Crystals that contain sodium: c-axis lattice thermal conductivity at 300 K, longitudinal speed of sound and refractive index

For 9 crystals that contain sodium, the table lists c-axis lattice thermal conductivity at 300 K, longitudinal speed of sound and refractive index as calculated at the PBEsol level in VASP 6.6.1.

```
crystal	c-axis lattice thermal conductivity at 300 K (W/(m K))	longitudinal speed of sound (km/s)	long-wavelength refractive index
KNaTe (P4/nmm)	1.1	3.18	2.1
Na2BrCl (P4/mmm)	2.0	3.88	1.7
NaYSe2 (R-3m)	1.8	4.14	2.5
Na4SeS (P4/mmm)	3.4	4.66	1.9
NaInS2 (R-3m)	1.7	4.79	2.5
Na6SeS2 (I4/mmm)	2.4	4.87	1.9
NaSbN2 (R-3m)	5.0	6.07	2.4
NaPN2 (I-42d)	14.3	8.88	2.0
NaBO2 (I-42d)	8.9	9.29	1.7
```

I see a general tendency for c-axis lattice thermal conductivity at 300 K and longitudinal speed of sound to increase together. Na2BrCl and NaInS2 go against this: Na2BrCl has the higher c-axis lattice thermal conductivity at 300 K of the two (2.0 W/(m K) against 1.7 W/(m K)), yet its longitudinal speed of sound is lower (3.88 km/s against 4.79 km/s). Of all entries, NaPN2 shows the highest c-axis lattice thermal conductivity at 300 K (14.3 W/(m K)) and KNaTe the lowest (1.1 W/(m K)).